**Crystals that contain gadolinium: mean nearest-neighbour distance, net spin moment per atom and band gap**

VASP 6.6.1 calculations with LDA give the mean nearest-neighbour distance, net spin moment per atom and band gap of the 6 crystals that contain gadolinium listed here.

| crystal | structure | mean nearest-neighbour distance (Å) | net moment per atom (μB) | band gap (eV) |
|---|---|---|---|---|
| GdAu | CsCl type | 3.0712 | 3.5 | 0.000 |
| LaGdB8C4 | I4/mmm | 1.7435 | 0.5 | 0.000 |
| Gd2O3 | P-3m1 | 2.2809 | 2.8 | 2.790 |
| GdGa3O6 | R3 | 1.9558 | 0.7 | 2.883 |
| GdGaO3 | R3c | 1.9962 | 1.4 | 2.930 |
| GdScO3 | P3m1 | 2.1418 | 1.4 | 3.037 |

The mean nearest-neighbour distance is largest for GdAu, at 3.0712 Å, and smallest for LaGdB8C4, at 1.7435 Å. Net spin moment per atom and mean nearest-neighbour distance tend to increase together across the table.

Band gaps from LDA are usually smaller than measured ones.